Density of states near the Fermi level, degree of spin polarisation near the Fermi level and maximum atomic spin moment for a set of crystals that contain tin

The table lists the density of states near the Fermi level, degree of spin polarisation near the Fermi level and maximum atomic spin moment of 6 crystals that contain tin, calculated with PBEsol in GPAW. These calculations use structures that had already been relaxed with PBE. Note on the mass column: these values follow from the formulas and are not calculated results.

```
crystal            DOS within 0.2 eV of the Fermi level (states/eV per atom)  mean atomic mass (u)  degree of spin polarisation (%)  max. spin moment of an atom (μB)
Co3SnC (Pm-3m)                                                         0.806                  61.5                            15.69                              0.55
CaRu2SnO6 (R32)                                                        0.742                  45.7                            19.36                              0.62
Cr3Fe3Sn2 (P-6m2)                                                      0.729                  70.1                            17.82                              2.15
La2CoSnO6 (Fm-3m)                                                      0.615                  55.1                            80.78                              2.42
Ba2RuSnO6 (Fm-3m)                                                      0.474                  59.0                            86.44                              1.47
MnCu2SnS4 (I-42m)                                                      0.132                  53.6                            18.93                              3.98
```

There is a general trend in the table. When the density of states near the Fermi level is higher, the maximum atomic spin moment is in most cases smaller. The trend does not hold for Cr3Fe3Sn2 and Ba2RuSnO6. Although Cr3Fe3Sn2 has the higher density of states near the Fermi level, 0.729 states/eV per atom compared with 0.474 states/eV per atom, its maximum atomic spin moment of 2.15 μB is larger than that of Ba2RuSnO6, 1.47 μB. CaRu2SnO6 and Cr3Fe3Sn2 have nearly the same density of states near the Fermi level (0.742 states/eV per atom and 0.729 states/eV per atom), but clearly different values of maximum atomic spin moment: 0.62 μB and 2.15 μB.